**A table of surface energy, band gap and mean nearest-neighbour distance for films that contain indium**

For this exercise we took 17 films that contain indium and calculated their surface energy, band gap and mean nearest-neighbour distance with PBE, using VASP. The results are in the table.

| crystal | crystal structure | film | surface energy (J/m²) | band gap (eV) | mean nearest-neighbour distance (Å) |
|---|---|---|---|---|---|
| Ga2In3Sb2As3(11-20) | R3m | 4.4 Å | 0.311 | 1.3 | 2.5819 |
| In2Cu(010) | C2/m | 7.1 Å | 0.391 | 0.0 | 2.6129 |
| AlGaIn2Sb4(11-20) | R3m | 4.6 Å | 0.318 | 1.1 | 2.7178 |
| ScInO3(001) | C2/m | 19.9 Å | 0.720 | 2.6 | 2.0906 |
| In3Sb2As(100) | Imm2 | 9.2 Å | 0.361 | 0.7 | 2.7343 |
| Al3In2Sb4As(11-20) | R3m | 6.7 Å | 0.439 | 0.3 | 2.6719 |
| Sc3In2N5(010) | Immm | 9.2 Å | 0.927 | 1.3 | 2.2406 |
| InSb(010) | Pmmn | 6.1 Å | 0.251 | 0.0 | 2.9782 |
| ScGaIn2O6(11-20) | P-6m2 | 6.9 Å | 1.045 | 1.5 | 1.9990 |
| In2Ni(101) | I4/mcm | 6.3 Å | 0.690 | 0.0 | 2.6248 |
| In3NiAg(11-20) | P3m1 | 7.0 Å | 0.583 | 0.0 | 2.7190 |
| InTl(10-10) | R-3m | 4.0 Å | 0.323 | 0.0 | 3.1295 |
| Al2In3As4P(11-20) | R3m | 8.4 Å | 0.468 | 1.2 | 2.5311 |
| InP(110) | rock salt | 9.8 Å | 0.597 | 0.0 | 2.6879 |
| GaIn3Sb4(010) | Cm | 11.6 Å | 0.360 | 0.5 | 2.7764 |
| In2O3(0001) | R-3c | 4.9 Å | 1.069 | 1.1 | 2.0535 |
| GaInN2(11-20) | R3m | 8.5 Å | 1.244 | 0.6 | 1.9778 |

The mean nearest-neighbour distance and the surface energy tended to move in opposite directions. Crystals whose mean nearest-neighbour distance was larger mostly had a surface energy that was lower. The trend did not hold for every pair. In3NiAg(11-20) had the larger mean nearest-neighbour distance (2.7190 Å against 2.5819 Å), yet its surface energy (0.583 J/m²) was higher than that of Ga2In3Sb2As3(11-20) (0.311 J/m²). The tendency did not hold for In2Ni(101) and Al2In3As4P(11-20) either. Although In2Ni(101) had a larger mean nearest-neighbour distance (2.6248 Å, compared with 2.5311 Å for Al2In3As4P(11-20)), its surface energy (0.690 J/m²) was higher than that of Al2In3As4P(11-20) (0.468 J/m²).